## Computed effective electron mass, band gap and density of crystals of space group R3m

The following table summarizes calculated effective electron mass, band gap and density for 12 crystals of space group R3m. The calculations employed r2SCAN+rVV10 as implemented in the unnamed plane-wave code.

| crystal | electron mass (mₑ) | band gap (eV) | density (g/cm³) |
|---|---|---|---|
| ZnInAsTe | 0.053 | 0.7 | 5.64 |
| Al3GaInAs5 | 0.101 | 1.0 | 4.48 |
| Sb2Te2S | 0.128 | 0.7 | 5.97 |
| Zn4CdSe2S3 | 0.157 | 1.8 | 4.82 |
| Hg2Pb2SeS3 | 0.213 | 0.8 | 6.71 |
| ZnSiN2 | 0.253 | 1.2 | 4.86 |
| Mg4CdSe2S3 | 0.253 | 2.7 | 3.16 |
| Mg3AlGaO6 | 0.367 | 3.8 | 3.74 |
| Lu3GaInN5 | 0.420 | 1.5 | 10.53 |
| BN | 0.492 | 4.6 | 2.34 |
| Si7GeC8 | 0.505 | 1.7 | 3.61 |
| BaSrCa2N2Cl2 | 0.761 | 1.7 | 3.89 |

In general, the band gap is smaller where the density is higher, although the relation is not strict. This tendency is not without exceptions. Although Lu3GaInN5 has the higher density (10.53 g/cm³ against 5.64 g/cm³ for ZnInAsTe), its band gap of 1.5 eV is larger than that of ZnInAsTe, 0.7 eV.